## Table of formation energy and density of states near the Fermi level for crystals that contain nickel

The table lists the formation energy and density of states near the Fermi level of 18 crystals that contain nickel, calculated with r2SCAN in GPAW. The mean atomic mass is fixed by the formula of each crystal.

```
crystal,structure,mean atomic mass (u),formation energy (eV/atom),DOS within 0.2 eV of the Fermi level (states/eV per atom)
Al5Ni,P4/mmm,32,-0.2134,0.35
AlNi,R-3m,43,-0.4043,0.39
Ni3S2,R32,48,-0.4361,0.40
Ni2SiGe,P2_1/m,55,-0.3664,0.26
Fe2Ni,CdI2 type,57,0.0209,0.91
Fe4Co5Ni,P4/mmm,58,-0.1605,0.53
NiMo,P4/mmm,77,0.0469,1.03
NiPdGe2,Pmc2_1,78,-0.3379,0.30
Al4NiPt2Ru,Cmmm,82,-0.8779,0.32
NiRu2,fluorite,87,0.7674,1.55
NiCu2Ag3Sn2,Pmm2,93,0.0975,0.34
Al4NiPt2Ir,Cmmm,94,-0.8974,0.33
In3Ni2Ag,Cmmm,95,-0.1410,0.49
Ga4NiIr3,Im-3m,114,-0.4027,0.52
In2NiAgAu,P3m1,119,-0.0767,0.46
NiW,P4/mmm,121,0.1162,0.84
CoNiAu2Sn4,P2/m,123,-0.1240,0.45
NiIr2,CdI2 type,148,0.0416,1.19
```

As a tendency, the density of states near the Fermi level increases with the formation energy. NiCu2Ag3Sn2 has a higher formation energy than Fe4Co5Ni, 0.0975 eV/atom against -0.1605 eV/atom. Its density of states near the Fermi level is nevertheless lower, 0.34 states/eV per atom against 0.53 states/eV per atom. NiRu2 has the highest density of states near the Fermi level in the set, 1.55 states/eV per atom, while Ni2SiGe has the lowest density of states near the Fermi level, 0.26 states/eV per atom.